**Results for crystals of space group P3m1: maximum zone-centre phonon frequency without LO shift and longitudinal speed of sound**

Calculations with PET-OMat-S in UPET have given us the maximum zone-centre phonon frequency without LO shift and longitudinal speed of sound of 12 crystals of space group P3m1, which are set out in the table below.

```
crystal,"max. phonon at Γ, no LO shift (cm⁻¹)",longitudinal speed of sound (km/s)
NiPtIr2,242,4.552
AlGaInAs3,345,4.596
GaIn2AsN2,564,4.671
Ta3NbN2,559,5.107
AlCoCu2,334,5.392
Nb3Co2NiSi3,352,6.126
V4MoAs4C,522,6.445
Al3GaIn2N6,782,7.302
TaNbVC3,633,7.527
Zr3CrMo4N8,567,7.573
TiNb2MoN4,611,8.624
TiVCN,727,9.535
```

Of all the entries, Al3GaIn2N6 shows the highest maximum zone-centre phonon frequency without LO shift, namely 782 cm⁻¹, and NiPtIr2 the lowest, namely 242 cm⁻¹. In most cases, the crystals whose maximum zone-centre phonon frequency without LO shift is higher are also those whose longitudinal speed of sound is higher.

The comparison between GaIn2AsN2 and Nb3Co2NiSi3 runs the other way. Although the maximum zone-centre phonon frequency without LO shift of GaIn2AsN2 is higher, at 564 cm⁻¹ against 352 cm⁻¹, its longitudinal speed of sound is lower, at 4.671 km/s against 6.126 km/s. GaIn2AsN2 and Zr3CrMo4N8 have almost the same maximum zone-centre phonon frequency without LO shift (564 cm⁻¹ and 567 cm⁻¹), yet their longitudinal speed of sound differs clearly, at 4.671 km/s and 7.573 km/s. On average, the maximum zone-centre phonon frequency without LO shift is 635 cm⁻¹ among the 6 crystals that contain nitrogen, compared with 405 cm⁻¹ among the rest of the table. These results leave open whether every one of the crystals can be produced, since some of them exist only as calculated structures.